The table below lists transverse speed of sound, Fermi velocity and elastic constant C11 for 8 crystals with the fcc structure, all calculated with PW91 in VASP.

| crystal | transverse speed of sound (km/s) | mean Fermi velocity (×10⁵ m/s) | C11 (GPa) |
|---|---|---|---|
| Ni | 3.188 | 2.70 | 271.67 |
| Pd | 1.904 | 2.78 | 199.70 |
| Pt | 1.610 | 4.06 | 303.63 |
| Rh | 3.510 | 5.84 | 406.53 |
| Ru | 3.924 | 6.67 | 471.85 |
| Ir | 3.146 | 7.62 | 574.81 |
| Cu | 2.362 | 10.98 | 172.80 |
| Au | 0.982 | 13.30 | 153.99 |

In most cases a higher transverse speed of sound goes along with a higher elastic constant C11. The trend breaks for Rh and Ir. With 3.510 km/s against 3.146 km/s, the transverse speed of sound of Rh is higher, while its elastic constant C11 of 406.53 GPa is lower than the 574.81 GPa of Ir.